Calculated band gaps across crystals that contain oxygen

Using r2SCAN+rVV10 in VASP 6.6.1, we calculated the band gaps of 11 crystals that contain oxygen, and the results are listed below. The structures used here had been relaxed beforehand with a different method, PBE. The mean atomic mass is not a calculated result. It follows directly from the formula.

```
crystal,structure,band gap (eV),mean atomic mass (u)
Ti3GeO8,Cmmm,1.853,29
TiO,P-62m,0.000,32
TiNb2VO8,C2/m,0.000,34
ZrHfTi2O8,P-4m2,2.732,41
Li2BiSbO6,P4/m,0.191,44
HfSiSn2O8,C2,3.781,48
BaSrRu2O6,P4/mmm,0.000,52
ZnIn4CdO8,F-43m,1.458,55
LaYTa2O8,C2,4.486,60
La2O3,Ia-3,3.788,65
HfO2,I4_1/amd,4.922,70
```

- There is a general tendency for the mean atomic mass to be higher in crystals whose band gap is larger.
- Counterexample: Ti3GeO8, band gap 1.853 eV, mean atomic mass 29 u, against BaSrRu2O6, band gap 0.000 eV, mean atomic mass 52 u. The band gap is larger for Ti3GeO8, the mean atomic mass lower.
- Splitting the table, the 3 entries that contain hafnium come out at a mean band gap of 3.812 eV, compared with 1.472 eV for the remainder.